Table of minimum direct gap, volume per atom and density: crystals of space group Pn-3m

Below are minimum direct gap, volume per atom and density for 8 crystals of space group Pn-3m. The values come from PBEsol calculations run in the unnamed plane-wave code. The formula alone gives the mean atomic mass. It is not an output of the calculations.

| crystal | minimum direct gap (eV) | volume per atom (Å³) | density (g/cm³) | mean atomic mass (u) |
|---|---|---|---|---|
| Li2O | 3.18 | 11.80 | 1.40 | 10 |
| Li2S | 3.06 | 23.39 | 1.09 | 15 |
| SiC2N4 | 4.24 | 21.18 | 1.21 | 15 |
| Na2O | 0.66 | 20.77 | 1.65 | 21 |
| Mg3As2 | 0.71 | 23.39 | 3.16 | 45 |
| Cu2O | 0.56 | 12.55 | 6.31 | 48 |
| Cu2S | 1.34 | 19.27 | 4.57 | 53 |
| Cu2Se | 1.65 | 22.67 | 5.03 | 69 |

4.24 eV for SiC2N4 is the largest minimum direct gap listed. The smallest is 0.56 eV, for Cu2O. As a rule, where the density is higher, the minimum direct gap is smaller. The tendency does not always hold. For Cu2Se, the density is higher than for Na2O (5.03 g/cm³ against 1.65 g/cm³), and still its minimum direct gap is larger (1.65 eV against 0.66 eV). Mean minimum direct gap: 1.18 eV for the 3 crystals that contain copper, 2.37 eV for the others.